# Fermi velocity and density of states near the Fermi level for crystals of space group Amm2

For 9 crystals of space group Amm2 I ran PBE calculations in GPAW. The table shows the resulting Fermi velocity and density of states near the Fermi level. All geometries had been relaxed with PBEsol before I ran these calculations. The mean atomic mass in the table is taken from the formula and is not a calculation result.

```
crystal   mean Fermi velocity (×10⁵ m/s)  DOS within 0.2 eV of the Fermi level (states/eV per atom)  mean atomic mass (u)
Ca2CuGe                            3.730                                                        0.6                 54.08
ZnHgTeSe                           8.003                                                        0.2                118.14
FeNiB2                             3.194                                                        0.4                 34.04
LiAuCl2                            5.299                                                        0.2                 68.70
Ca2AgGe                            3.818                                                        0.6                 65.16
Hf2NiCu                            2.193                                                        1.0                119.80
Ca2AuGe                            3.757                                                        0.6                 87.44
Ga3Au                             10.586                                                        0.3                101.53
HfTiGe2                            4.107                                                        0.4                 92.90
```

The Fermi velocity and the density of states near the Fermi level run against each other fairly well: a higher Fermi velocity mostly means a lower density of states near the Fermi level, with some exceptions. I'd point to Ca2AgGe and FeNiB2 as one exception. The Fermi velocity is 3.818 ×10⁵ m/s for Ca2AgGe and 3.194 ×10⁵ m/s for FeNiB2, while the density of states near the Fermi level is 0.6 states/eV per atom for Ca2AgGe and 0.4 states/eV per atom for FeNiB2, so the density of states near the Fermi level of Ca2AgGe is higher despite its higher Fermi velocity. In the series Ca2CuGe 3.730 ×10⁵ m/s, Ca2AgGe 3.818 ×10⁵ m/s, Ca2AuGe 3.757 ×10⁵ m/s, where only one element changes down a group, the Fermi velocity goes up at some steps and down at others.